Calculated Debye temperature, Poisson's ratio and minimum optical phonon frequency of crystals of space group Fm-3m

For 12 crystals of space group Fm-3m, the Debye temperature, Poisson's ratio and minimum optical phonon frequency below were calculated with HSE06 in the unnamed plane-wave code.

```
crystal    elastic Debye temperature (K)  Poisson's ratio  min. optical phonon at Γ (cm⁻¹)
Mg2Sc6N                            491.9           0.1951                             66.0
Mg2Sc6O                            472.2           0.2135                             57.1
KBaV2O6                            721.8           0.2323                           −291.8
Ba2TiTaO6                          524.2           0.2577                            126.0
KBaTa2O6                           539.5           0.2580                            130.7
Ba2TaGaO6                          479.2           0.2738                            128.8
Zn2Ni6C                            474.9           0.3084                            126.0
NbMo3                              450.0           0.3102                            224.1
Cu7Ge                              358.8           0.3152                             94.7
VMo3                               466.8           0.3185                            227.6
TiPd7                              331.2           0.3407                            −67.7
In2Ni6C                            314.9           0.3844                             93.2
```

The highest Poisson's ratio belongs to In2Ni6C, at 0.3844, and the lowest Poisson's ratio to Mg2Sc6N, at 0.1951. Where the Debye temperature is higher, the Poisson's ratio tends to be lower.

KBaTa2O6 breaks this tendency: its Debye temperature is higher than that of Mg2Sc6O (539.5 K against 472.2 K), yet its Poisson's ratio is higher (0.2580 against 0.2135). Likewise, KBaV2O6 has a higher Debye temperature than Mg2Sc6N, 721.8 K compared with 491.9 K, and still its Poisson's ratio is higher, 0.2323 compared with 0.1951. Those that contain oxygen, 5 in all, average 0.2471 in Poisson's ratio. The remaining crystals average 0.3104.

In the table, a negative frequency stands for an imaginary one. An imaginary frequency means that the structure is not stable in this form.